In the following table, 8 crystals that contain zirconium are compared by their mean nearest-neighbour distance and density, each value calculated with PBE in VASP 6.6.1.

| crystal | structure | mean nearest-neighbour distance (Å) | density (g/cm³) |
|---|---|---|---|
| Sr2ZrTiO6 | Fm-3m | 2.1612 | 5.1 |
| Zr4Al2CO | P-3m1 | 2.4611 | 5.5 |
| Zr2HfTi4NbSi8 | Pmm2 | 2.6427 | 5.6 |
| Zr4AlC3 | P6_3/mmc | 2.3853 | 5.8 |
| YZrHfTi | Cm | 3.0368 | 7.2 |
| ZrZn2 | cubic Laves | 2.7671 | 7.3 |
| Zr2TaC3 | I4/mmm | 2.2694 | 8.9 |
| ZrHfN2 | P3m1 | 2.2777 | 10.4 |

Among these crystals, the largest mean nearest-neighbour distance belongs to YZrHfTi (3.0368 Å) and the smallest mean nearest-neighbour distance to Sr2ZrTiO6 (2.1612 Å). Within this set, the mean nearest-neighbour distance and the density do not follow each other in any clear way.